**Crystals of two elements: density of states at the Fermi level, mean nearest-neighbour distance, density and band gap**

The table below lists the density of states at the Fermi level, mean nearest-neighbour distance, density and band gap of 6 crystals of two elements, all calculated with PBE+D3(BJ) in the unnamed plane-wave code.

```
crystal,DOS at the Fermi level (states/eV per atom),mean nearest-neighbour distance (Å),density (g/cm³),band gap (eV)
InN (rock salt),0.01,2.3338,8.414,0.00
ScN (rock salt),0.02,2.2356,4.381,0.00
InS (NiAs type),0.31,2.8197,5.494,0.00
In2Te3 (I4_1/amd),0.47,3.0595,6.926,0.00
PtSe2 (P6_3/mmc),0.50,2.5618,9.667,0.00
In2Te3 (Immm),0.52,3.0600,6.794,0.00
```

Of the crystals in the table, In2Te3 (Immm) has the largest mean nearest-neighbour distance, 3.0600 Å, and ScN the smallest, 2.2356 Å. On the whole, a larger mean nearest-neighbour distance goes with a higher density of states at the Fermi level in this table. Not every pair follows this. Although InN has a larger mean nearest-neighbour distance than ScN (2.3338 Å against 2.2356 Å), its density of states at the Fermi level is lower (0.01 states/eV per atom against 0.02 states/eV per atom).